### Crystals of four elements: density, density of states near the Fermi level and volume per atom

This page collects 13 crystals of four elements together with their density, density of states near the Fermi level and volume per atom, which we calculated with PBEsol using SIESTA 5.4.2. The mean atomic mass is included for reference and is fixed by the formula, not by any calculation.

| crystal | density (g/cm³) | DOS within 0.2 eV of the Fermi level (states/eV per atom) | mean atomic mass (u) | volume per atom (Å³) |
|---|---|---|---|---|
| Na2H2IN (Pm) | 3.121 | 0.1 | 31.5 | 16.750 |
| LuAu2B2C (I4/mmm) | 12.381 | 0.2 | 100.4 | 13.468 |
| TiNbSn2O6 (P4/mmm) | 6.271 | 0.3 | 47.4 | 12.556 |
| HfTa2NbSi4 (Pmm2) | 9.649 | 0.4 | 93.2 | 16.039 |
| Li2NiCuO4 (I-4m2) | 5.020 | 0.4 | 25.0 | 8.274 |
| Ca2TaBiO6 (P4/mmm) | 6.324 | 0.1 | 56.6 | 14.864 |
| TaNi3Si3Ge (Pm) | 8.049 | 0.4 | 64.2 | 13.253 |
| InAgTeS (R3m) | 6.935 | 0.4 | 95.6 | 22.886 |
| KSc3VP4 (P-43m) | 2.428 | 1.1 | 38.8 | 26.506 |
| Cd2Cu3Se2S3 (R3m) | 5.170 | 0.6 | 67.0 | 21.505 |
| TaNbCN (Pmm2) | 11.477 | 0.4 | 75.0 | 10.847 |
| Sc2InBN4 (P4/mmm) | 5.049 | 0.1 | 33.9 | 11.165 |
| Ti2V2Si3Ge (Pm) | 5.217 | 0.7 | 44.3 | 14.103 |

On the whole, the density follows the mean atomic mass: where the mean atomic mass is higher, the density tends to be higher too. One exception to this is InAgTeS, which has a higher mean atomic mass than TaNbCN (95.6 u against 75.0 u), yet its density of 6.935 g/cm³ is lower than the 11.477 g/cm³ of TaNbCN. Although the atoms of InAgTeS are heavier, it is the less dense of the two because they take up more room, with a volume per atom of 22.886 Å³ against 10.847 Å³ for TaNbCN. Since density is the mean atomic mass divided by the volume per atom, this explains the difference.